### Calculated change in volume per atom, distance to the site's neighbours and substitution energy for chlorine-doped crystals that contain sulfur

The table lists the change in volume per atom, distance to the site's neighbours and substitution energy of 17 chlorine-doped crystals that contain sulfur, calculated with PBE in VASP 6.6.1.

| crystal | crystal structure | defect | change in volume (%) | mean distance to neighbours (Å) | substitution energy (eV) |
|---|---|---|---|---|---|
| Mg2TeS | Cm | Cl-doped, +2.4% biaxial strain in the (11-20) plane, cell of 32 atoms | -0.2 | 2.84 | -0.023 |
| NiS | NiAs type | Cl-doped, cell of 36 atoms | 0.9 | 2.56 | 0.346 |
| FeS2 | Pnnm | Cl-doped, cell of 24 atoms | 1.8 | 2.38 | 1.179 |
| Be3Cd2TeS4 | R3m | Cl-doped, cell of 30 atoms | 2.4 | 2.66 | 1.390 |
| AgBiS | Pnma | Cl-doped, cell of 24 atoms | 1.7 | 3.11 | -0.103 |
| MgZn2HgS4 | P3m1 | Cl-doped, cell of 32 atoms | 1.6 | 2.74 | 0.264 |
| CaS | R-3m | Cl-doped, +1.2% biaxial strain in the (111) plane, cell of 32 atoms | -0.2 | 2.97 | 0.815 |
| Mg2SeS | P3m1 | Cl-doped, cell of 32 atoms | 1.0 | 2.66 | 1.235 |
| Hf2S | Cmcm | Cl-doped, −0.75% biaxial strain in the (11-20) plane, cell of 24 atoms | -0.1 | 2.67 | 1.819 |
| SnPbSeS | Pmm2 | Cl-doped, cell of 32 atoms | 0.4 | 3.14 | -0.215 |
| PbS | I4/mmm | Cl-doped, −0.5% biaxial strain in the (001) plane, cell of 32 atoms | 0.4 | 3.12 | -0.178 |
| Cd3TeSeS | P3m1 | Cl-doped, cell of 36 atoms | 2.2 | 2.92 | 0.207 |
| CsLaS2 | R-3m | Cl-doped, cell of 28 atoms | -0.3 | 3.11 | 0.288 |
| GaCuTeS | I2_12_12_1 | Cl-doped, cell of 32 atoms | 3.6 | 2.89 | 0.752 |
| ZrSiS | P4/nmm | Cl-doped, cell of 24 atoms | 0.5 | 2.77 | 0.855 |
| Hg2SeS | P3m1 | Cl-doped, cell of 36 atoms | 1.0 | 2.98 | -0.419 |
| Sn2TeS3 | Ima2 | Cl-doped, cell of 24 atoms | 1.7 | 2.89 | -0.773 |

The distance to the site's neighbours and the substitution energy broadly run in opposite directions: crystals with a larger distance to the site's neighbours generally have a lower substitution energy. For Cl-doped CsLaS2 and Cl-doped Sn2TeS3 the order is different: Cl-doped CsLaS2 has the larger distance to the site's neighbours (3.11 Å versus 2.89 Å), while its substitution energy (0.288 eV) is higher than that of Cl-doped Sn2TeS3 (-0.773 eV). The distance to the site's neighbours is almost equal for Cl-doped CaS and Cl-doped Hg2SeS, at 2.97 Å and 2.98 Å, yet their substitution energy differs clearly, 0.815 eV against -0.419 eV. Energies are given for neutral defects, taking the pure elements as the source and sink of atoms.